The effective electron mass and mean nearest-neighbour distance of 10 sheets that contain zirconium were computed with VASP 6.6.1, using PBEsol, and are shown in the following table.

```
crystal      electron mass (mₑ)  mean nearest-neighbour distance (Å)
ZrTiSeS3O2                 0.52                               2.0617
ZrHfO4                     1.41                               2.0886
ZrSnO4                     0.36                               2.0985
ZrHfBr2N2                  0.61                               2.3689
ZrHfS4                     0.39                               2.5300
Zr2Hf2Se3S5                0.35                               2.5581
ZrPtTe2Se2                 0.46                               2.6054
ZrSn2Se3S3                 0.48                               2.6060
ZrHfSe4                    0.29                               2.6579
ZrSe2                      0.33                               2.6761
```

The effective electron mass ranges from 0.29 mₑ for ZrHfSe4 to 1.41 mₑ for ZrHfO4. There is a tendency for the effective electron mass to be smaller when the mean nearest-neighbour distance is larger. One exception is ZrSn2Se3S3. Its mean nearest-neighbour distance is larger than that of ZrSnO4 (2.6060 Å against 2.0985 Å), and still its effective electron mass, at 0.48 mₑ, is larger than that of ZrSnO4, at 0.36 mₑ. Although ZrHfO4 and ZrSnO4 agree closely in mean nearest-neighbour distance (2.0886 Å, 2.0985 Å), they differ clearly in effective electron mass (1.41 mₑ, 0.36 mₑ). If we separate the 3 crystals that contain oxygen from the rest, their mean effective electron mass is 0.76 mₑ, against 0.42 mₑ for the rest.